## Computed formation energies for crystals that contain indium

For 9 crystals that contain indium, the formation energies were calculated with PBEsol in VASP and are given below. The mean atomic mass follows directly from the composition and is not a calculated quantity.

```
crystal               mean atomic mass (u)  formation energy (eV/atom)
InAu4As (F-43m)                        163                       0.101
In3Ag5Se4 (Cm)                         100                      -0.060
GaIn3Sb4 (Pm)                          113                      -0.067
GaIn3Sb3P (Pmm2)                       101                      -0.086
Al2Ga3InSb3N3 (P31m)                    65                      -0.165
In3Ni2Au3Pd4 (P3m1)                    123                      -0.239
Li8AlGaIn4As2 (C2/m)                    48                      -0.316
In2S3 (P6_1)                            65                      -0.560
MnInF4 (P-43m)                          41                      -1.996
```

InAu4As has the highest formation energy in the table (0.101 eV/atom), and MnInF4 has the lowest formation energy (-1.996 eV/atom). Where the formation energy is higher, the mean atomic mass is usually higher too. The trend does not hold for In3Ag5Se4 compared with In3Ni2Au3Pd4. With a formation energy of -0.060 eV/atom against -0.239 eV/atom, In3Ag5Se4 still has the lower mean atomic mass, 100 u against 123 u.